**Crystals that contain tungsten and their calculated minimum direct gap, density and volume per atom**

Listed here are 8 crystals that contain tungsten with their minimum direct gap, density and volume per atom, calculated at the PBE level using CP2K 2026.2.

```
crystal           minimum direct gap (eV)  density (g/cm³)  volume per atom (Å³)
CaWO4 (I4_1/a)                      4.185            5.873                13.568
CsScWMoO8 (P3m1)                    3.738            3.870                20.941
WSiGeO6 (P2)                        3.385            3.760                18.672
Ba2MgWO6 (Fm-3m)                    3.051            6.922                13.886
WO3 (Pbcm)                          1.269            6.814                14.125
WMoTeO9 (P2/m)                      1.029            4.938                15.450
WSi2PbO8 (Pm)                       0.824            6.807                11.694
Ba2CaWS6 (I4/m)                     0.469            4.516                25.404
```

As a tendency, the volume per atom and the density run in opposite directions: the crystals whose volume per atom is larger mostly have a density that is lower. Ba2MgWO6 does not fit this tendency: its volume per atom is larger than that of WSi2PbO8 (13.886 Å³ against 11.694 Å³), yet its density is higher (6.922 g/cm³ against 6.807 g/cm³). Ba2CaWS6 has the largest volume per atom in the table, at 25.404 Å³, while WSi2PbO8 has the smallest, at 11.694 Å³. Volumes calculated with PBE tend to be slightly larger than measured ones, so the densities come out slightly too low. Not all of these crystals are necessarily possible to make, and calculations of this kind do not settle the question. Some exist only on paper.